This step of the workflow collects the effective hole mass, effective electron mass and band gap of 9 crystals that contain oxygen, each calculated with WC using SIESTA. The crystal structures used here were relaxed beforehand with PBEsol.

| crystal | structure | hole mass (mₑ) | electron mass (mₑ) | band gap (eV) |
|---|---|---|---|---|
| LaYIn2O6 | P3m1 | 6.055 | 0.314 | 1.4 |
| Sn2Bi2O7 | Fd-3m | 3.085 | 0.393 | 2.7 |
| SiCO4 | P2_1 | 2.463 | 0.816 | 6.4 |
| HfSi2GeO8 | I-4m2 | 1.990 | 0.366 | 1.4 |
| ZrHf2TiO8 | P2/m | 1.903 | 1.444 | 2.3 |
| SiP2O7 | P6_3/m | 1.811 | 0.676 | 6.1 |
| Ba2ScNbO6 | Amm2 | 1.633 | 1.035 | 1.3 |
| ZrSnPb2O6 | P4/mmm | 1.628 | 0.284 | 2.3 |
| Sr3Hf2SnO9 | P-3m1 | 1.176 | 0.383 | 4.2 |

Of the crystals in the table, ZrHf2TiO8 has the largest effective electron mass, at 1.444 mₑ, and ZrSnPb2O6 has the smallest, at 0.284 mₑ. There is no clear connection here between the band gap and the effective electron mass. If only the 3 crystals that contain tin are considered, the mean effective electron mass is 0.353 mₑ. The remaining crystals give a mean of 0.775 mₑ.

The band gaps obtained with WC usually fall below those found in measurements.